Table of electron affinity, ionisation energy and minimum direct gap for films with (110) faces

This table covers 8 films with (110) faces. For each crystal it gives the electron affinity, ionisation energy and minimum direct gap. The values come from calculations with rSCAN, run in VASP 6.6.1. All structures had already been relaxed with PBE. This is a different method from the one used for the values.

| crystal | crystal structure | film | electron affinity (eV) | ionisation energy (eV) | minimum direct gap (eV) |
|---|---|---|---|---|---|
| Na2BrF(110) | P4/mmm | 14.0 Å | 1.75 | 6.875 | 5.1 |
| CdS(110) | zinc blende | 12.6 Å | 4.47 | 6.332 | 1.9 |
| MgTe(110) | zinc blende | 20.7 Å | 3.21 | 6.171 | 3.0 |
| PbS(110) | rock salt | 8.5 Å | 3.26 | 4.917 | 1.7 |
| RbNaHI(110) | P4mm | 12.3 Å | 1.37 | 4.910 | 3.7 |
| LiBO2(110) | I-42d | 4.5 Å | 0.76 | 6.558 | 6.1 |
| AlSb(110) | zinc blende | 15.4 Å | 4.30 | 5.109 | 1.5 |
| PbSe(110) | rock salt | 4.4 Å | 3.24 | 5.056 | 2.0 |

Where the minimum direct gap is larger, the electron affinity is usually smaller. Compare Na2BrF(110) with RbNaHI(110). The minimum direct gap is larger for Na2BrF(110) (5.1 eV against 3.7 eV). The electron affinity is larger for Na2BrF(110) (1.75 eV against 1.37 eV). This runs against the tendency. The minimum direct gap ranges from 1.5 eV for AlSb(110) to 6.1 eV for LiBO2(110).